### Crystals that contain titanium: minimum direct gaps

For 10 crystals that contain titanium, the minimum direct gaps were calculated with LDA in VASP, and the results are collected below. The geometries were taken from an earlier relaxation with PBEsol, a method different from the one used here. Only the mean atomic mass is not a calculated result. It is obtained from the formula.

| crystal | structure | mean atomic mass (u) | minimum direct gap (eV) |
|---|---|---|---|
| ZrTiO4 | P2_1/c | 33.85 | 2.086 |
| ZrTiPb2O6 | Pmm2 | 64.95 | 2.238 |
| TiO2 | I4_1/amd | 26.62 | 2.329 |
| HfTi3O8 | Cm | 37.51 | 2.467 |
| ZrTiPb2O6 | I4mm | 64.95 | 2.500 |
| ZrTiPb2O6 | R3m | 64.95 | 2.675 |
| ZrTiPb2O6 | P4mm | 64.95 | 2.781 |
| Ca2TiGeN4 | I-4 | 32.09 | 2.874 |
| Zr2HfTiO8 | C222 | 44.73 | 2.933 |
| MgTiF6 | R-3 | 23.27 | 4.583 |

Knowing the mean atomic mass of one of these crystals tells us little about its minimum direct gap.